Each row of the table corresponds to one of 10 crystals of three elements and gives its maximum zone-centre phonon frequency without LO shift and volume per atom. The values were calculated with PET-MAD-S 1.6 using UPET.

```
crystal,structure,"max. phonon at Γ, no LO shift (cm⁻¹)",volume per atom (Å³)
Ta2NbGe6,C222,252.3,16.00
HfPtSi2,Pmn2_1,373.4,15.38
NbPtMo2,P4_2/mmc,303.1,16.08
NaTaO3,cubic perovskite,562.7,12.29
Ta2MoN3,P-6m2,783.5,10.55
V6CN5,P2/m,722.3,8.68
HfW3N4,C2/m,621.1,10.48
SrLaCd4,F-43m,155.4,26.30
GaIn5P6,Cm,346.4,24.74
ZrMoSe5,I4mm,291.5,41.10
```

The volume per atom is largest for ZrMoSe5, with 41.10 Å³, and smallest for V6CN5, with 8.68 Å³. As a rule, though not without exceptions, the crystals whose maximum zone-centre phonon frequency without LO shift is higher are those whose volume per atom is smaller. One departure from this trend is GaIn5P6: its maximum zone-centre phonon frequency without LO shift of 346.4 cm⁻¹ is higher than that of Ta2NbGe6 (252.3 cm⁻¹), yet its volume per atom, 24.74 Å³, is larger than the 16.00 Å³ of Ta2NbGe6. Averaged over the 3 crystals that contain nitrogen, the volume per atom is 9.90 Å³. For the remaining crystals the mean is 21.70 Å³.